**Values of effective hole mass and band gap in crystals of three elements**

Using SIESTA and vdW-DF-C09, we obtained the effective hole mass and band gap of 10 crystals of three elements, listed in the table that follows. The crystal structures had been relaxed with rev-vdW-DF2 before these calculations.

```
crystal	structure	hole mass (mₑ)	band gap (eV)
Mo4Te7Se	Pm	1.79	0.7
WMoO6	Pmc2_1	1.69	1.2
Sn2SeS	Pmn2_1	0.25	0.6
SnBi4Te7	P-3m1	0.07	0.4
GeBi2Te4	R3m	0.19	0.3
Ge2TeSe	Pmc2_1	0.28	0.4
InBN2	Amm2	1.26	1.0
BSbN2	Amm2	1.58	0.9
MoTeSe	Cm	1.54	0.6
Ga2PCl	P-6m2	0.99	0.8
```

As a rule, though not a strict one, the band gap increases along with the effective hole mass. Compare Mo4Te7Se and InBN2. Mo4Te7Se has the larger effective hole mass, 1.79 mₑ against 1.26 mₑ, yet the band gap of Mo4Te7Se, at 0.7 eV, is smaller than the 1.0 eV of InBN2. Another case runs against the tendency as well. Although the effective hole mass of MoTeSe (1.54 mₑ) is larger than that of Ga2PCl (0.99 mₑ), the band gap of MoTeSe is smaller than that of Ga2PCl, with 0.6 eV against 0.8 eV. The band gap ranges from 0.3 eV for GeBi2Te4 to 1.2 eV for WMoO6. The 5 crystals that contain tellurium have a mean band gap of 0.5 eV, compared with 0.9 eV for the rest.